### A comparison of band gap and mean nearest-neighbour distance among sheets that contain oxygen

This section collects the band gap and mean nearest-neighbour distance of 8 sheets that contain oxygen. Every value was obtained from r2SCAN calculations carried out in GPAW 26.7.0.

```
crystal,band gap (eV),mean nearest-neighbour distance (Å)
NbO2,0.0,2.0670
GaBCO,1.8,1.7671
AlBCO,1.7,1.7073
NbTeO,0.0,2.3406
InBCO,1.1,1.8789
NiO,0.0,1.8741
NbSO,0.0,2.2161
ZnSnO2,1.3,2.0129
```

For the 3 crystals that contain boron, the band gap averages 1.5 eV. The remaining entries average 0.3 eV. In these crystals, a larger band gap generally goes along with a smaller mean nearest-neighbour distance. Comparing ZnSnO2 with NiO shows a departure from the tendency: ZnSnO2 has the larger band gap (1.3 eV versus 0.0 eV) but the larger mean nearest-neighbour distance (2.0129 Å versus 1.8741 Å).